Computed ionisation energy, electron affinity and minimum direct gap: films with (001) faces

For 8 films with (001) faces, ionisation energy, electron affinity and minimum direct gap were calculated with PBEsol, using GPAW.

| crystal | crystal structure | film | ionisation energy (eV) | electron affinity (eV) | minimum direct gap (eV) |
|---|---|---|---|---|---|
| AlHO2(001) | Pa-3 | 11.9 Å | 7.032 | 2.7 | 4.31 |
| LiI(001) | – | 15 Å, Li at the surface | 5.986 | 1.7 | 4.29 |
| TiGeO4(001) | I4_1/a | 5.1 Å | 7.495 | 4.6 | 2.88 |
| ZrTiO4(001) | P2/c | 7.6 Å | 6.181 | 3.7 | 2.46 |
| Ge(001) | P4_32_12 | 5.3 Å, H-capped | 5.206 | 3.4 | 2.02 |
| TiO2(001) | I4_1/amd | 12.0 Å | 6.202 | 4.8 | 1.79 |
| Sr3Cd2O5(001) | – | 13 Å, Cd at the surface | 5.825 | 5.2 | 0.93 |
| Si(001) | Cmcm | 12.7 Å, H-capped | 4.296 | 3.7 | 0.64 |

The largest minimum direct gap belongs to AlHO2(001) (4.31 eV), the smallest to Si(001) (0.64 eV). A higher ionisation energy is mostly found in crystals whose minimum direct gap is larger. LiI(001) does not fit this trend. Its minimum direct gap is larger than that of TiO2(001) (4.29 eV against 1.79 eV), yet its ionisation energy is lower (5.986 eV against 6.202 eV).